The table lists the maximum gap near the Fermi level and substitution energy of 10 titanium-doped crystals, all calculated with PBEsol in GPAW.

```
crystal    crystal structure                      defect  max. gap near the Fermi level (eV)  substitution energy (eV)
ZrVF6                  Fm-3m  Ti-doped, cell of 32 atoms                               0.282                      −0.9
LuVS4               I4_1/amd  Ti-doped, cell of 36 atoms                               0.587                      −0.3
Li2VCuS4               P-42m  Ti-doped, cell of 32 atoms                               1.213                       0.0
ZrPtGe          half-Heusler  Ti-doped, cell of 24 atoms                               1.214                       0.6
BaSnO3      cubic perovskite  Ti-doped, cell of 40 atoms                               1.497                      −4.5
NbCu3S4                P-43m  Ti-doped, cell of 32 atoms                               1.608                      −0.2
TaNbO5                    Pm  Ti-doped, cell of 28 atoms                               1.799                       1.3
ScAlIn2O6                 R3  Ti-doped, cell of 40 atoms                               2.778                       2.0
YNbO4                   P2/c  Ti-doped, cell of 24 atoms                               3.392                       1.9
ZrO2                P4_2/nmc  Ti-doped, cell of 24 atoms                               3.515                       1.5
```

The substitution energy ranges from −4.5 eV for Ti-doped BaSnO3 to 2.0 eV for Ti-doped ScAlIn2O6. There is a tendency for the substitution energy to be higher in crystals whose maximum gap near the Fermi level is larger. Ti-doped BaSnO3 and Ti-doped LuVS4 go against the tendency. With 1.497 eV against 0.587 eV, the maximum gap near the Fermi level of Ti-doped BaSnO3 is larger, while its substitution energy, −4.5 eV, is lower than that of Ti-doped LuVS4, −0.3 eV. The trend also fails for Ti-doped NbCu3S4 relative to Ti-doped ZrPtGe. Although its maximum gap near the Fermi level is larger (1.608 eV versus 1.214 eV), Ti-doped NbCu3S4 has a substitution energy of −0.2 eV, which is lower than the 0.6 eV of Ti-doped ZrPtGe.

The defects are neutral, and their energies refer to atoms exchanged with the pure elements.